This table contains 10 point defects in crystals that contain barium with their maximum atomic spin moment and gap between filled and empty levels, calculated with mBJ in VASP. Crystal structures were relaxed with r2SCAN before these calculations.

| crystal | crystal structure | defect | max. spin moment of an atom (μB) | gap between filled and empty levels (eV) |
|---|---|---|---|---|
| Ba2ZrSnO6 | P4/mmm | 16.7% N | 0.727 | 0.0 |
| Ba2ZnWO6 | Fm-3m | V-doped, cell of 40 atoms | 0.155 | 0.0 |
| Ba2HfTiO6 | Fm-3m | Ga-doped, cell of 40 atoms | 0.084 | 0.0 |
| BaTiO3 | Amm2 | Ti-on-Ba antisite, cell of 30 atoms | 1.369 | 0.1 |
| BaMoO4 | I4_1/a | Na-doped, cell of 24 atoms | 0.378 | 0.2 |
| Ba2TlPCl2 | P-6m2 | Tl-on-Ba antisite, cell of 24 atoms | 0.105 | 0.8 |
| Ba2BiSbCl2O4 | Amm2 | Bi-on-Ba antisite (site 2 of 2), cell of 30 atoms | 0.484 | 1.1 |
| Ba2ZnGe2O7 | P-42_1m | Sb-doped, cell of 24 atoms | 0.216 | 2.0 |
| BaClF | P4/nmm | Se-doped, cell of 24 atoms | 0.612 | 2.3 |
| Ba4Zr2HfTiO12 | I4mm | 8.33% N | 0.552 | 2.4 |

No clear dependence of maximum atomic spin moment on gap between filled and empty levels is apparent in these data.